Calculated density, band gap and volume per atom for crystals of space group C2 that contain nitrogen

This table covers 9 crystals of space group C2 that contain nitrogen. For each crystal it gives density, band gap and volume per atom. The values come from PBEsol calculations run in VASP.

<table>
<tr><th>crystal</th><th>density (g/cm³)</th><th>band gap (eV)</th><th>volume per atom (Å³)</th></tr>
<tr><td>YSc2B3N6</td><td>3.2</td><td>2.0</td><td>12.74</td></tr>
<tr><td>AlIn4As3N2</td><td>5.9</td><td>0.0</td><td>20.81</td></tr>
<tr><td>Si2Ge3PbN8</td><td>6.1</td><td>1.3</td><td>11.56</td></tr>
<tr><td>ZrHf2Si2GeN8</td><td>6.9</td><td>1.7</td><td>11.89</td></tr>
<tr><td>TiMoN</td><td>7.4</td><td>0.0</td><td>11.80</td></tr>
<tr><td>ZrHfTi2Nb2N6</td><td>8.4</td><td>0.0</td><td>10.51</td></tr>
<tr><td>Ta2Nb2P3N</td><td>9.5</td><td>0.0</td><td>14.37</td></tr>
<tr><td>TaNb2CN2</td><td>10.4</td><td>0.0</td><td>10.83</td></tr>
<tr><td>Ta2Nb2PN3</td><td>10.8</td><td>0.0</td><td>11.93</td></tr>
</table>

Of all crystals in the table, Ta2Nb2PN3 has the highest density, with 10.8 g/cm³. YSc2B3N6 has the lowest, with 3.2 g/cm³. The data show an inverse tendency. A larger band gap generally comes with a lower density. The tendency does not hold for every pair. For ZrHf2Si2GeN8, the band gap is larger than for AlIn4As3N2 (1.7 eV and 0.0 eV), but the density is higher (6.9 g/cm³ and 5.9 g/cm³). Of the crystals in the table, 3 contain tantalum. Their mean density is 10.2 g/cm³. For the rest the mean is 6.3 g/cm³.